**Films that contain titanium: calculated surface energy, work function and density of states near the Fermi level**

The table below lists the surface energy, work function and density of states near the Fermi level of 9 films that contain titanium, calculated with PBEsol in ABINIT.

```
crystal       crystal structure    film  surface energy (J/m²)  work function (eV)  DOS within 0.2 eV of the Fermi level (states/eV per atom)
TiC(001)              rock salt   6.4 Å                   1.92               4.562                                                      0.196
TiAl2(001)             I4_1/amd  12.1 Å                   1.76               4.340                                                      0.474
Ti2SiC(100)                Imm2   5.9 Å                   2.27               4.145                                                      0.947
TiNbMo2(010)               Imm2   8.8 Å                   2.64               4.518                                                      1.092
Ti2AlMo(110)            Heusler   8.9 Å                   2.25               4.478                                                      1.025
TiAlRu2(110)            Heusler   8.5 Å                   2.57               4.697                                                      0.694
TiRu2(001)             I4_1/amd  11.7 Å                   2.67               4.738                                                      1.355
TiSi2(100)                 Fddd   3.6 Å                   2.20               3.950                                                      0.645
ZrTiC2(010)                Pmmn   6.8 Å                   1.76               4.174                                                      0.190
```

Crystals with a higher density of states near the Fermi level tend to have a higher surface energy as well, though not without exceptions. The trend has exceptions. Ti2AlMo(110) has a higher density of states near the Fermi level than TiAlRu2(110) (1.025 states/eV per atom against 0.694 states/eV per atom), yet its surface energy, 2.25 J/m², is lower than that of TiAlRu2(110), 2.57 J/m².